This file holds minimum direct gaps for 13 crystals of two elements. The values come from PBEsol0 calculations run in PySCF 2.15.1. Before these calculations, all structures had been relaxed with PBE. Note on mean atomic mass: it is derived from the formula alone.

```json
[
  {"crystal": "BaTe (rock salt)", "minimum direct gap (eV)": 3.362, "mean atomic mass (u)": 132},
  {"crystal": "In2Te3 (Imm2)", "minimum direct gap (eV)": 1.260, "mean atomic mass (u)": 122},
  {"crystal": "CdSe (wurtzite)", "minimum direct gap (eV)": 1.731, "mean atomic mass (u)": 96},
  {"crystal": "InSb (wurtzite)", "minimum direct gap (eV)": 0.620, "mean atomic mass (u)": 118},
  {"crystal": "AlP (wurtzite)", "minimum direct gap (eV)": 3.898, "mean atomic mass (u)": 29},
  {"crystal": "BaF2 (fluorite)", "minimum direct gap (eV)": 9.361, "mean atomic mass (u)": 58},
  {"crystal": "AlN (wurtzite)", "minimum direct gap (eV)": 6.072, "mean atomic mass (u)": 20},
  {"crystal": "GeTe (R3m)", "minimum direct gap (eV)": 1.619, "mean atomic mass (u)": 100},
  {"crystal": "CuI (wurtzite)", "minimum direct gap (eV)": 2.449, "mean atomic mass (u)": 95},
  {"crystal": "AlSb (wurtzite)", "minimum direct gap (eV)": 2.130, "mean atomic mass (u)": 74},
  {"crystal": "PbS (rock salt)", "minimum direct gap (eV)": 1.446, "mean atomic mass (u)": 120},
  {"crystal": "BN (wurtzite)", "minimum direct gap (eV)": 10.580, "mean atomic mass (u)": 12},
  {"crystal": "CaTe (rock salt)", "minimum direct gap (eV)": 3.982, "mean atomic mass (u)": 84}
]
```

- BN has the largest minimum direct gap in the table, 10.580 eV. InSb has the smallest minimum direct gap, 0.620 eV.
- The table shows a trend. Where the minimum direct gap is larger, the mean atomic mass is mostly lower.
- The trend does not hold for BaTe and GeTe. Minimum direct gap: 3.362 eV for BaTe, 1.619 eV for GeTe. Mean atomic mass: 132 u for BaTe, 100 u for GeTe. So BaTe has the larger minimum direct gap, but its mean atomic mass is higher.